## Calculated values: distance to the site's neighbours and change in volume per atom of gallium-doped crystals

For 12 gallium-doped crystals, the distance to the site's neighbours and change in volume per atom given below were calculated with r2SCAN using the unnamed plane-wave code.

| crystal | crystal structure | defect | mean distance to neighbours (Å) | change in volume (%) |
|---|---|---|---|---|
| Cs2PdC2 | P-3m1 | Ga-doped, cell of 30 atoms | 1.864 | 4.29 |
| LiTaO3 | R3c | Ga-doped, cell of 40 atoms | 2.030 | 1.18 |
| Si5Ge7Sn2 | R3m | Ga-doped, cell of 42 atoms | 2.451 | 0.11 |
| AlIn5AsP5 | P3m1 | Ga-doped, cell of 48 atoms | 2.461 | 0.01 |
| TiSnS4 | Imma | Ga-doped, cell of 36 atoms | 2.487 | −1.59 |
| MgZn5Te3S3 | Pm | Ga-doped, cell of 24 atoms | 2.598 | 1.55 |
| Cd4TeS3 | R-3m | Ga-doped, cell of 32 atoms | 2.634 | −0.42 |
| BeAu | P2_13 | Ga-doped, cell of 32 atoms | 2.639 | −0.29 |
| ZrHfTi2Si4 | P-1 | Ga-doped, cell of 32 atoms | 2.685 | 0.56 |
| MnSe | rock salt | Ga-doped, cell of 28 atoms | 2.742 | 0.22 |
| TiTaAl2 | P4/mmm | Ga-doped, cell of 32 atoms | 2.839 | −0.19 |
| Nb3Si | Pm-3n | Ga-doped, cell of 32 atoms | 2.894 | 0.56 |

Of all entries, the largest distance to the site's neighbours belongs to Ga-doped Nb3Si (2.894 Å) and the smallest distance to the site's neighbours to Ga-doped Cs2PdC2 (1.864 Å). The distance to the site's neighbours does not follow the change in volume per atom in any evident manner here.